Calculated band gaps of crystals of space group P222_1

Calculated with HSE06 in VASP, the band gaps of 6 crystals of space group P222_1 are collected in the table below. The crystal structures had been relaxed with PBEsol before these calculations. From the formula alone follows the mean atomic mass, which is therefore not a calculated quantity.

```
crystal    band gap (eV)  mean atomic mass (u)
GaInAu2S4           0.60                 88.34
In2AgAuS4           0.80                 82.84
AlInAu2S4           1.58                 83.00
ScInAu2S4           2.03                 85.24
Al2AgAuS4           2.40                 60.88
ZrHfSiO6            6.27                 43.75
```

Crystals with a higher mean atomic mass mostly have a smaller band gap. An exception is ScInAu2S4 against In2AgAuS4: ScInAu2S4 has the higher mean atomic mass of the two (85.24 u against 82.84 u), yet its band gap of 2.03 eV is larger than that of In2AgAuS4 (0.80 eV). At 6.27 eV, the band gap of ZrHfSiO6 is the largest in the set. That of GaInAu2S4, 0.60 eV, is the smallest.